**Calculated change in volume per atom, distance to the site's neighbours and maximum gap near the Fermi level of point defects in crystals that contain silicon**

For 17 point defects in crystals that contain silicon, the change in volume per atom, distance to the site's neighbours and maximum gap near the Fermi level were calculated with PBEsol using the unnamed code, and the results are collected in the table below.

```
crystal     crystal structure                      defect  change in volume (%)  mean distance to neighbours (Å)  max. gap near the Fermi level (eV)
CaSiO3       cubic perovskite   S-doped, cell of 40 atoms                 4.547                            2.090                                 2.6
ZnSiN2                 Pna2_1  Cu-doped, cell of 32 atoms                −0.179                            2.036                                 2.6
SiC                    P6_3mc                    3.12% In                 1.500                            2.115                                 1.2
Si5GeN8                   I-4  Ga-doped, cell of 56 atoms                 0.989                            1.916                                 3.4
SiO2                   P3_221  Al-doped, cell of 54 atoms                 1.497                            1.736                                 5.5
Si2CO6                     C2   B-doped, cell of 54 atoms                 1.228                            1.452                                 6.0
SrSiO3       cubic perovskite  Bi-doped, cell of 40 atoms                 2.600                            2.579                                 2.8
TiSiO4                     P2   N-doped, cell of 36 atoms                 0.757                            1.883                                 2.7
Si5PbN8                  R-3m   O-doped, cell of 28 atoms                13.686                            2.153                                 0.5
Si3GeO8                    C2  Sb-doped, cell of 48 atoms                 2.133                            1.966                                 2.2
CdSiP2                  I-42d  Mg-doped, cell of 32 atoms                −0.115                            2.521                                 1.2
MgSiN2                 Pna2_1                    12.5% Se                11.872                            2.380                                 1.9
LiSiBO4                   I-4  Sn-doped, cell of 35 atoms                10.922                            2.058                                 3.1
CdSiAs2                 I-42d   S-doped, cell of 32 atoms                −0.030                            2.502                                 0.5
CdSiN2                 Pna2_1   C-doped, cell of 32 atoms                 0.872                            1.836                                 1.1
Th2SiGeO8               I-4m2  Al-doped, cell of 48 atoms                −0.294                            1.769                                 4.4
CdCu2SiTe4              I-42m  Sb-doped, cell of 32 atoms                −0.114                            2.587                                 0.3
```

The largest change in volume per atom in the table belongs to O-doped Si5PbN8, at 13.686 %, and the smallest to Al-doped Th2SiGeO8, at −0.294 %. Within this set, knowing the change in volume per atom of a crystal says little about its distance to the site's neighbours.